**Calculated band gap and effective electron mass of crystals that contain hafnium**

For 15 crystals that contain hafnium, we calculated the band gap and effective electron mass with PBEsol, using SIESTA, and the results are collected in the table below. Before these calculations, the structures had been relaxed with r2SCAN.

```
crystal        structure  band gap (eV)  electron mass (mₑ)
HfNbNO3             P2_1            2.5                 1.8
NaLiSc2Hf4O12         Pm            4.0                 1.7
ZrHfO4          P2_12_12            4.3                 1.4
HfAl2PbO6            R32            2.4                 1.0
Ba3HfTi2O9          Pmm2            2.1                 0.7
Hf3Si3N8            Imm2            1.4                 0.6
Ba3HfSnO7           I4mm            2.7                 0.5
HfAl2PbO6         P4/mmm            2.1                 0.5
SrHfO3            P4/mbm            3.6                 0.5
BaSrHf2O6           Cmmm            3.5                 0.5
Ca4HfN4              P-1            1.2                 0.4
Sr2HfGeO6          Fm-3m            4.4                 0.4
BaSrHfSnO6          P2/m            3.2                 0.3
Sr2HfSnO6          Fm-3m            3.9                 0.3
Zr3HfS8            P-4m2            0.7                 0.2
```

The effective electron mass ranges from 0.2 mₑ for Zr3HfS8 up to 1.8 mₑ for HfNbNO3. Across these crystals, knowing the effective electron mass says little about the band gap.